**Point defects in crystals that contain iron: outward shift of the neighbours and maximum shift of a host atom**

For 10 point defects in crystals that contain iron the table gives outward shift of the neighbours and maximum shift of a host atom. The numbers were calculated with SevenNet-0, run in SevenNet 0.13.0.

```json
[
  {"crystal": "Li2Fe2AsP", "crystal structure": "P4mm", "defect": "Fe-on-As antisite, cell of 24 atoms", "mean outward shift of neighbours (Å)": -0.059, "max. shift of a host atom (Å)": 0.133},
  {"crystal": "LiTiFeO4", "crystal structure": "Imm2", "defect": "Ti-on-Fe antisite, cell of 28 atoms", "mean outward shift of neighbours (Å)": -0.047, "max. shift of a host atom (Å)": 0.296},
  {"crystal": "FePt3", "crystal structure": "P4/mmm", "defect": "Pt vacancy (site 2 of 2), cell of 31 atoms", "mean outward shift of neighbours (Å)": -0.035, "max. shift of a host atom (Å)": 0.064},
  {"crystal": "Fe2Ni3Pt3", "crystal structure": "Pmm2", "defect": "Fe vacancy (site 1 of 2), cell of 31 atoms", "mean outward shift of neighbours (Å)": 0.011, "max. shift of a host atom (Å)": 0.067},
  {"crystal": "FeTe2", "crystal structure": "Pnnm", "defect": "Fe vacancy, cell of 23 atoms", "mean outward shift of neighbours (Å)": 0.038, "max. shift of a host atom (Å)": 0.055},
  {"crystal": "AlFeBi2O6", "crystal structure": "R3", "defect": "O vacancy (3-fold site), cell of 29 atoms", "mean outward shift of neighbours (Å)": 0.128, "max. shift of a host atom (Å)": 0.559},
  {"crystal": "Fe2TeO6", "crystal structure": "P4_2/mnm", "defect": "O vacancy (site 1 of 2), cell of 35 atoms", "mean outward shift of neighbours (Å)": 0.128, "max. shift of a host atom (Å)": 0.292},
  {"crystal": "ScFeO3", "crystal structure": "R3c", "defect": "Sc vacancy, cell of 39 atoms", "mean outward shift of neighbours (Å)": 0.212, "max. shift of a host atom (Å)": 0.316},
  {"crystal": "V2MnFeO7", "crystal structure": "C2", "defect": "O vacancy (site 2 of 4), cell of 32 atoms", "mean outward shift of neighbours (Å)": 0.313, "max. shift of a host atom (Å)": 0.622},
  {"crystal": "FePI", "crystal structure": "Pmn2_1", "defect": "P vacancy, cell of 23 atoms", "mean outward shift of neighbours (Å)": 0.478, "max. shift of a host atom (Å)": 0.537}
]
```

The largest maximum shift of a host atom belongs to the O vacancy in V2MnFeO7, at 0.622 Å, and the smallest maximum shift of a host atom to the Fe vacancy in FeTe2, at 0.055 Å. As the outward shift of the neighbours goes up, the maximum shift of a host atom mostly goes up with it. Take the Fe vacancy in FeTe2 and the Fe-on-As antisite in Li2Fe2AsP: the outward shift of the neighbours is larger for the Fe vacancy in FeTe2 (0.038 Å against −0.059 Å), but the maximum shift of a host atom is smaller (0.055 Å against 0.133 Å). For the 5 crystals that contain oxygen, the mean maximum shift of a host atom comes to 0.417 Å. The others average 0.171 Å.